# Calculated Fermi velocity and density of states near the Fermi level across crystals that contain tantalum

The table below lists Fermi velocity and density of states near the Fermi level for 8 crystals that contain tantalum, all calculated with PBE in VASP 6.6.1. The structures used here had already been relaxed with PBEsol.

| crystal | structure | mean Fermi velocity (×10⁵ m/s) | DOS within 0.2 eV of the Fermi level (states/eV per atom) |
|---|---|---|---|
| TaNb | Cmmm | 5.446 | 1.4 |
| TaNbN2 | P3m1 | 3.251 | 0.2 |
| Ta2CoCu | P4/mmm | 3.344 | 1.1 |
| ZrTaSi2 | Pmmm | 5.721 | 0.5 |
| TaNiGe2 | I4/mmm | 2.711 | 0.8 |
| Ta2AsP | P-6m2 | 3.228 | 0.2 |
| TaCo2Rh | P4/mmm | 3.091 | 0.8 |
| TaGe2B | R3m | 7.441 | 0.3 |

Sorting the table by Fermi velocity does not bring the density of states near the Fermi level into any clear order. Of all entries, TaGe2B has the highest Fermi velocity, at 7.441 ×10⁵ m/s, and TaNiGe2 the lowest, at 2.711 ×10⁵ m/s.